# Minimum direct gap and electron affinity of films that contain zinc

Each row gives minimum direct gap and electron affinity for one of 6 films that contain zinc. The numbers were calculated with r2SCAN+D3(BJ), using the unnamed plane-wave code. We did not relax the structures again here. They had already been relaxed with PBEsol.

```
crystal             crystal structure                     film  minimum direct gap (eV)  electron affinity (eV)
Zn5Se2S3(100)                      C2                   17.3 Å                      1.8                   4.152
Mg5Zn10Te9S6(100)                   –   11 Å, S at the surface                      1.9                   3.733
MgZnCdO3(010)                      Cm                    6.6 Å                      1.9                   4.019
Mg5Zn10Te9Se6(100)                  –  11 Å, Se at the surface                      2.1                   3.579
ZnTe(110)                 zinc blende                   10.7 Å                      2.3                   3.234
MgZn2Te3(100)                       –  11 Å, Te at the surface                      2.5                   3.271
```

MgZn2Te3(100) has the largest minimum direct gap here (2.5 eV). Zn5Se2S3(100) has the smallest (1.8 eV). A larger minimum direct gap mostly goes with a smaller electron affinity here. Compare MgZn2Te3(100) (minimum direct gap 2.5 eV, electron affinity 3.271 eV) with ZnTe(110) (minimum direct gap 2.3 eV, electron affinity 3.234 eV). Here the crystal with the larger minimum direct gap has the larger electron affinity.